Calculated lattice parameter a and density for crystals with the cubic perovskite structure

In this experiment 14 crystals with the cubic perovskite structure were calculated with SevenNet-0 in SevenNet, and their lattice parameter a and density are set out below.

```
crystal,a (Å),density (g/cm³)
CaHfO3,4.1040,6.4
MgTaO3,4.0045,6.5
BaCuF3,4.2582,5.5
KZnF3,4.1256,3.8
ScFeS3,4.3382,4.0
SrTaO3,4.0681,7.8
SmCuO3,3.8118,7.9
RbCdF3,4.5077,4.6
CsZnH3,4.1016,4.8
SrRuO3,3.9813,6.2
KMnF3,4.2635,3.2
NdAlO3,3.7742,6.8
CaZrO3,4.1624,4.1
ScGaO3,4.0843,4.0
```

The largest lattice parameter a belongs to RbCdF3 (4.5077 Å) and the smallest to NdAlO3 (3.7742 Å). The lattice parameter a and the density broadly run against each other: crystals whose lattice parameter a is larger mostly have a lower density. A departure from this is found for BaCuF3 and ScGaO3. Although the lattice parameter a of BaCuF3 is larger (4.2582 Å versus 4.0843 Å), its density is higher (5.5 g/cm³ versus 4.0 g/cm³). For CaHfO3 and KZnF3 the lattice parameter a is nearly equal (4.1040 Å, 4.1256 Å), while the density differs markedly (6.4 g/cm³, 3.8 g/cm³). Dividing the table by whether the crystals contain oxygen gives a mean lattice parameter a of 3.9988 Å for the 8 that do and 4.2658 Å for those that do not.